We calculated the density of states near the Fermi level and distance to the site's neighbours of 14 point defects in crystals that contain platinum with PBE+D3(BJ), using VASP 6.6.1. The results are given in the table.

| crystal | crystal structure | defect | DOS within 0.4 eV of the Fermi level (states/eV per atom) | mean distance to neighbours (Å) |
|---|---|---|---|---|
| PtSnTe4 | P2/m | Ta-doped, cell of 24 atoms | 0.49 | 2.783 |
| PtIrO4 | P-3m1 | 6.25% Cl, −1.6% biaxial strain in the (0001) plane | 0.46 | 2.388 |
| PtTeS | P-3m1 | Sb-doped, cell of 24 atoms | 0.42 | 2.678 |
| PtTeSe | P3m1 | Br-doped, cell of 27 atoms | 0.36 | 2.724 |
| Pt4Te3Se3S2 | P3m1 | 16.7% Cl | 0.36 | 2.647 |
| Pt3Te2Se4 | P3m1 | I-doped, cell of 36 atoms | 0.34 | 2.716 |
| PtSe2 | CdI2 type | In-doped, +2.4% biaxial strain in the (0001) plane, cell of 27 atoms | 0.32 | 2.710 |
| Pt2Se3S | P3m1 | 8.33% I | 0.30 | 2.686 |
| Pt2Te2SeS | Pm | 25% As | 0.30 | 2.557 |
| TiPtSe4 | P-3m1 | As-doped, cell of 24 atoms | 0.27 | 2.569 |
| Pt2TeSe2S | Pm | 25% As | 0.27 | 2.538 |
| PtSeS | P3m1 | 6.67% Bi | 0.24 | 2.721 |
| Pt2SnSe6 | P-3m1 | P-doped, cell of 36 atoms | 0.22 | 2.408 |
| HfPtTeSe3 | P3m1 | Y-doped, cell of 24 atoms | 0.17 | 2.807 |

No clear relation between the density of states near the Fermi level and the distance to the site's neighbours is apparent in these data. Of all entries, Y-doped HfPtTeSe3 has the largest distance to the site's neighbours (2.807 Å). PtIrO4 with 6.25% Cl has the smallest (2.388 Å).